### Minimum direct gaps for a set of crystals that contain oxygen

For 8 crystals that contain oxygen, the table shows the minimum direct gaps. These were obtained from RPBE calculations in PySCF 2.15.1. These calculations start from structures relaxed with PBE. The mean atomic mass is not a result of the calculations. It follows from the formula.

```
crystal           structure  mean atomic mass (u)  minimum direct gap (eV)
HfO2               fluorite                 70.16                     4.06
ScTaPb2O6             Fm-3m                 73.63                     2.60
HfTiO4                P-4m2                 48.39                     2.34
BaTiO3     cubic perovskite                 46.64                     1.88
PbTiO3     cubic perovskite                 60.61                     1.73
LiNbO2             P6_3/mmc                 32.96                     1.66
ZrTiGe2O6             Fm-3m                 38.03                     1.63
GeO2                 rutile                 34.88                     1.05
```

The minimum direct gap is largest for HfO2, with 4.06 eV. It is smallest for GeO2, with 1.05 eV. Most crystals with a larger minimum direct gap also have a higher mean atomic mass. The rule is not strict. Compare HfO2 with ScTaPb2O6. The minimum direct gap is larger for HfO2 (4.06 eV) than for ScTaPb2O6 (2.60 eV). Still, the mean atomic mass of HfO2 is lower, at 70.16 u against 73.63 u.